Calculated maximum atomic spin moment and density of states near the Fermi level of films with (001) faces

In the table, 10 films with (001) faces are listed together with their maximum atomic spin moment and density of states near the Fermi level, obtained from PBE calculations performed in SIESTA. These calculations start from structures relaxed with a different method, PBEsol.

```
crystal       crystal structure                    film  max. spin moment of an atom (μB)  DOS within 0.2 eV of the Fermi level (states/eV per atom)
MnSe(001)             rock salt                  10.5 Å                             4.482                                                       0.49
Mn2CoO3(001)               Immm                   8.9 Å                             4.465                                                       0.76
Fe(001)                     bcc                   7.0 Å                             3.079                                                       1.08
MnFe2(001)                 Fmmm                   5.9 Å                             2.275                                                       1.32
Fe2C(001)                  Pnnm                   5.6 Å                             2.235                                                       0.82
MgMnGe(001)              P4/nmm                  12.9 Å                             2.100                                                       0.56
Co(001)                   Fd-3m                   7.5 Å                             1.870                                                       1.17
Sr2CrO4(001)             I4/mmm                   6.3 Å                             1.715                                                       0.42
VO2(001)               P4_2/mnm                   7.0 Å                             0.917                                                       0.43
Ni(001)                       –  9 Å, Ni at the surface                             0.736                                                       1.65
```

The smallest maximum atomic spin moment was calculated for Ni(001), 0.736 μB, whereas MnSe(001) reaches the largest maximum atomic spin moment in the set, 4.482 μB. When the maximum atomic spin moment is compared with the density of states near the Fermi level across the table, no systematic trend emerges. For the subset of 4 crystals that contain manganese, the average maximum atomic spin moment amounts to 3.330 μB, whereas the other crystals average 1.759 μB.